The table holds Poisson's ratio and transverse speed of sound for 9 crystals that contain silicon. The values come from PET-OMAD-S calculations run in UPET.

| crystal | structure | Poisson's ratio | transverse speed of sound (km/s) |
|---|---|---|---|
| PtW2Si3 | Cm | 0.35 | 2.38 |
| Ga2PdSi2 | P-3m1 | 0.34 | 2.14 |
| Si3GeSnPb3 | Cm | 0.32 | 1.73 |
| CoNi3Si8 | Pm-3m | 0.31 | 3.76 |
| AlAgSiTe4 | I-4 | 0.25 | 1.89 |
| Hf2TiSi6 | C222 | 0.24 | 3.47 |
| Zr3HfSi4 | Pm | 0.23 | 3.62 |
| TiMoSi2Ge2 | C2 | 0.22 | 3.96 |
| SiO2 | rutile | 0.21 | 6.94 |

The highest transverse speed of sound in the table belongs to SiO2 (6.94 km/s), the lowest to Si3GeSnPb3 (1.73 km/s). The tendency is clear but not strict: a higher transverse speed of sound usually means a lower Poisson's ratio. The tendency fails for PtW2Si3 and Si3GeSnPb3. Although PtW2Si3 has the higher transverse speed of sound (2.38 km/s against 1.73 km/s), its Poisson's ratio is higher (0.35 against 0.32).